This table holds mean nearest-neighbour distance, formation energy and bulk modulus for 16 crystals of space group Pmm2. The values come from SevenNet-l3i5 calculations in SevenNet 0.13.0. Some of these crystals exist only on paper, and calculations of this kind cannot show whether all of them can be made.

| crystal | mean nearest-neighbour distance (Å) | formation energy (eV/atom) | bulk modulus (GPa) |
|---|---|---|---|
| Ni3Ag2AuSn2 | 2.7137 | -0.0602 | 127 |
| MnCoNi6 | 2.4638 | -0.0347 | 181 |
| NiRu11 | 2.6430 | 0.0416 | 296 |
| BaZr2PbO6 | 2.2087 | -2.8244 | 125 |
| AlCu6Si | 2.5542 | -0.1352 | 141 |
| FeNi2Pt | 2.5321 | -0.1250 | 182 |
| BaHf2SnO6 | 2.1721 | -2.9416 | 137 |
| FeCoNi | 2.4336 | -0.0296 | 153 |
| SrZr2SnO6 | 2.1445 | -2.8004 | 101 |
| Fe2Ni2Pd3Pt | 2.6211 | -0.0999 | 173 |
| SrHfTiPbO6 | 2.0811 | -2.8426 | 122 |
| Al5InSb2As4 | 2.5562 | -0.3343 | 57 |
| TiNbW2Si4 | 2.5831 | -0.3154 | 155 |
| Al2In2Sb3As | 2.6669 | -0.1865 | 45 |
| SrCaZr2O6 | 2.1495 | -3.1649 | 117 |
| Zr3NbO8 | 2.0803 | -3.0252 | 153 |

Where the formation energy is higher, the mean nearest-neighbour distance is mostly larger as well. FeCoNi runs against this: its formation energy is higher than that of Al2In2Sb3As (-0.0296 eV/atom against -0.1865 eV/atom), but its mean nearest-neighbour distance is smaller (2.4336 Å against 2.6669 Å). Averaged over the 6 crystals that contain oxygen, the formation energy is -2.9332 eV/atom. The remaining crystals average -0.1279 eV/atom.